# Band gap and effective electron mass in a set of crystals that contain oxygen

For 18 crystals that contain oxygen, the table gives the band gap and effective electron mass. These values come from calculations with revPBE, carried out in FLEUR. The geometry of each crystal comes from an earlier relaxation with PBEsol. The column for mean atomic mass is determined by the formula alone, not by the calculations.

| crystal | structure | band gap (eV) | electron mass (mₑ) | mean atomic mass (u) |
|---|---|---|---|---|
| ScAlO3 | R3c | 4.788 | 3.17 | 24 |
| TiO2 | I4_1/amd | 2.171 | 0.59 | 27 |
| ScAl2InO6 | R3 | 3.605 | 0.42 | 31 |
| Y2AlGaO6 | R-3 | 5.069 | 1.78 | 37 |
| LiInO2 | P6_3/mmc | 2.072 | 0.33 | 38 |
| Mg3Sn2O5 | I4/mmm | 1.159 | 0.29 | 39 |
| Ca4AsPO | I4mm | 1.283 | 0.29 | 40 |
| Sc2TaNbO8 | Immm | 2.350 | 0.93 | 41 |
| ZrO2 | P2_1/c | 3.697 | 1.44 | 41 |
| Ca4As2O | I4/mmm | 1.212 | 0.27 | 47 |
| HfSiSn2O8 | Cmmm | 2.338 | 0.30 | 48 |
| ZnCdSn2O6 | R3 | 1.381 | 0.19 | 51 |
| BaSrHfTiO6 | F-43m | 2.582 | 0.65 | 55 |
| CeHfO4 | P4/mmm | 1.981 | 3.54 | 64 |
| HfO2 | P2_1/c | 4.098 | 1.27 | 70 |
| HfO2 | fluorite | 3.891 | 0.84 | 70 |
| Ag4SO | P-43m | 0.895 | 0.40 | 80 |
| Au4SO | P-43m | 1.167 | 0.50 | 139 |

The largest effective electron mass in the table belongs to CeHfO4, at 3.54 mₑ, and the smallest to ZnCdSn2O6, at 0.19 mₑ. On the whole, crystals with a larger band gap also have a larger effective electron mass, though the pattern is not without exceptions.

The tendency does not always hold. For ScAl2InO6 the band gap is 3.605 eV, for CeHfO4 it is 1.981 eV. The effective electron mass of ScAl2InO6 is 0.42 mₑ, which is smaller than the 3.54 mₑ of CeHfO4. Averaged over the 3 crystals that contain aluminium, the effective electron mass comes to 1.79 mₑ. For the remaining crystals the mean is 0.79 mₑ.